Computed outward shift of the neighbours and gap between filled and empty levels for point defects in crystals that contain sulfur

The table lists the outward shift of the neighbours and gap between filled and empty levels of 7 point defects in crystals that contain sulfur, all calculated with vdW-DF-C09 in SIESTA.

| crystal | crystal structure | defect | mean outward shift of neighbours (Å) | gap between filled and empty levels (eV) |
|---|---|---|---|---|
| Sr2Pb2SO3 | Fmm2 | O vacancy (site 1 of 2), cell of 31 atoms | 0.1 | 0.295 |
| ZrTiS4 | P-3m1 | Zr-on-Ti antisite, cell of 24 atoms | 0.1 | 0.033 |
| PtSnS4 | Imma | S-on-Pt antisite, cell of 24 atoms | 0.1 | 0.630 |
| Pb4Se3S | P4/mmm | Se-on-S antisite, cell of 32 atoms | 0.1 | 0.320 |
| WMo3Se2S6 | Cm | Mo vacancy (site 1 of 3), cell of 23 atoms | 0.0 | 0.070 |
| MoS2 | P6_3/mmc | S vacancy, cell of 23 atoms | 0.0 | 0.210 |
| Sb2S3 | R-3m | S vacancy (3-fold site), cell of 34 atoms | -0.1 | 0.325 |

Between the outward shift of the neighbours and the gap between filled and empty levels, no clear relation can be seen in these results. The largest gap between filled and empty levels in the table belongs to the S-on-Pt antisite in PtSnS4 (0.630 eV), the smallest to the Zr-on-Ti antisite in ZrTiS4 (0.033 eV).